## Minimum optical phonon frequency, bulk modulus and elastic constant C44 for a set of crystals that contain vanadium

The table lists minimum optical phonon frequency, bulk modulus and elastic constant C44 for 16 crystals that contain vanadium. All values were calculated with PBEsol in VASP.

| crystal | min. optical phonon at Γ (cm⁻¹) | bulk modulus (GPa) | C44 (GPa) |
|---|---|---|---|
| TaV3C4 (Pm-3m) | 192.00 | 326.01 | 192 |
| TaNbVC3 (I4mm) | 157.65 | 319.52 | 175 |
| HfVN2 (P-6m2) | 156.16 | 298.34 | 129 |
| Hf3VN4 (P4/mmm) | 94.98 | 293.76 | 110 |
| V2RuW (Heusler) | 206.20 | 273.69 | 104 |
| Nb2V2Si4As3P (I4mm) | 117.00 | 168.02 | 86 |
| Na2NbVO6 (Fm-3m) | −318.26 | 195.02 | 83 |
| V2MnCo (P4/mmm) | 182.90 | 234.68 | 82 |
| YVAl6 (I4mm) | 147.31 | 95.68 | 78 |
| V6PdPt (Pm-3) | 94.19 | 228.05 | 77 |
| V3Sb (Pm-3n) | 110.47 | 191.10 | 75 |
| V2GaC (R-3m) | 131.68 | 182.27 | 72 |
| VRuSb (half-Heusler) | 194.40 | 179.46 | 47 |
| TaVO4 (I-4m2) | 98.49 | 173.59 | 37 |
| VInC2 (R3m) | 130.64 | 148.12 | 34 |
| BaNaVF6 (P312) | 36.70 | 51.74 | 31 |

For the bulk modulus, BaNaVF6 marks the low end of the table and TaV3C4 the high end. On the whole, the elastic constant C44 follows the bulk modulus upward. V6PdPt and Nb2V2Si4As3P go against the tendency. The bulk modulus is higher for V6PdPt, at 228.05 GPa against 168.02 GPa. Its elastic constant C44 is still lower, at 77 GPa against 86 GPa. A further exception is VRuSb compared with YVAl6. The bulk modulus of VRuSb is higher: 179.46 GPa versus 95.68 GPa. Its elastic constant C44 is still lower: 47 GPa versus 78 GPa. The table lists imaginary phonon frequencies as negative numbers. Any such value means this form of the structure is not stable.